The following table summarises change in volume per atom and distance to the site's neighbours for 13 tin-doped crystals. The values were computed in the unnamed plane-wave code at the PBE level.

```
crystal   crystal structure                                                              defect  change in volume (%)  mean distance to neighbours (Å)
Li2Mg                  Cmcm                                          Sn-doped, cell of 36 atoms                 -1.29                            3.099
GaSb            zinc blende                                          Sn-doped, cell of 32 atoms                 -0.04                            2.658
In2O3                  Pbca                                          Sn-doped, cell of 40 atoms                  0.70                            2.132
InCuSe2               I-42d                                          Sn-doped, cell of 32 atoms                  0.78                            2.759
Ga3InAs4               Amm2                                          Sn-doped, cell of 32 atoms                  0.94                            2.646
LiCoO2                 R-3m  Sn-doped, +2% biaxial strain in the (0001) plane, cell of 52 atoms                  1.60                            2.076
Al3Ga2                 C2/m                                          Sn-doped, cell of 40 atoms                  1.71                            3.009
AlPt                  P2_13                                          Sn-doped, cell of 32 atoms                  1.81                            2.728
Al2GaP3                  Cm                                          Sn-doped, cell of 24 atoms                  2.41                            2.575
GaAs            zinc blende                                          Sn-doped, cell of 32 atoms                  2.68                            2.671
Ga2SbAs                 R3m                                          Sn-doped, cell of 28 atoms                  2.68                            2.773
AlGa2As3               Imm2                                          Sn-doped, cell of 30 atoms                  2.69                            2.676
MgNi4S8                R-3m                                          Sn-doped, cell of 26 atoms                  5.91                            2.537
```

A clear connection between the distance to the site's neighbours and the change in volume per atom is not apparent in these data. For Sn-doped MgNi4S8, a change in volume per atom of 5.91 % is obtained, the largest in the table. The smallest, -1.29 %, is obtained for Sn-doped Li2Mg.